Calculated volume per atom and density of states near the Fermi level of crystals that contain nitrogen

For 10 crystals that contain nitrogen, volume per atom and density of states near the Fermi level were calculated with PBE using SIESTA. The results are given below. The results do not address whether each crystal can be made. Not all of them have been made, and some exist only on paper.

```json
[
  {"crystal": "Hf2NbC2N", "structure": "P3m1", "volume per atom (Å³)": 11.97, "DOS within 0.2 eV of the Fermi level (states/eV per atom)": 0.3},
  {"crystal": "TaN", "structure": "rock salt", "volume per atom (Å³)": 10.81, "DOS within 0.2 eV of the Fermi level (states/eV per atom)": 0.4},
  {"crystal": "Zr2TiN3", "structure": "P-3m1", "volume per atom (Å³)": 11.38, "DOS within 0.2 eV of the Fermi level (states/eV per atom)": 0.4},
  {"crystal": "ZrGeN2", "structure": "P4/mmm", "volume per atom (Å³)": 12.38, "DOS within 0.2 eV of the Fermi level (states/eV per atom)": 0.4},
  {"crystal": "TaNbN", "structure": "P3m1", "volume per atom (Å³)": 13.70, "DOS within 0.2 eV of the Fermi level (states/eV per atom)": 0.4},
  {"crystal": "B4Sb2PN", "structure": "R3m", "volume per atom (Å³)": 14.00, "DOS within 0.2 eV of the Fermi level (states/eV per atom)": 0.1},
  {"crystal": "Al4Sb2PN", "structure": "R3m", "volume per atom (Å³)": 22.68, "DOS within 0.2 eV of the Fermi level (states/eV per atom)": 0.2},
  {"crystal": "TaNb3N4", "structure": "Cmmm", "volume per atom (Å³)": 10.88, "DOS within 0.2 eV of the Fermi level (states/eV per atom)": 0.5},
  {"crystal": "Ca2N", "structure": "R-3m", "volume per atom (Å³)": 23.70, "DOS within 0.2 eV of the Fermi level (states/eV per atom)": 0.3},
  {"crystal": "VWN2", "structure": "Pmm2", "volume per atom (Å³)": 9.58, "DOS within 0.2 eV of the Fermi level (states/eV per atom)": 0.5}
]
```

The largest volume per atom in the table belongs to Ca2N (23.70 Å³), the smallest to VWN2 (9.58 Å³). A higher density of states near the Fermi level mostly goes with a smaller volume per atom in this table. TaNbN and Hf2NbC2N do not follow this tendency. TaNbN has the higher density of states near the Fermi level (0.4 states/eV per atom against 0.3 states/eV per atom), but its volume per atom is larger (13.70 Å³ against 11.97 Å³).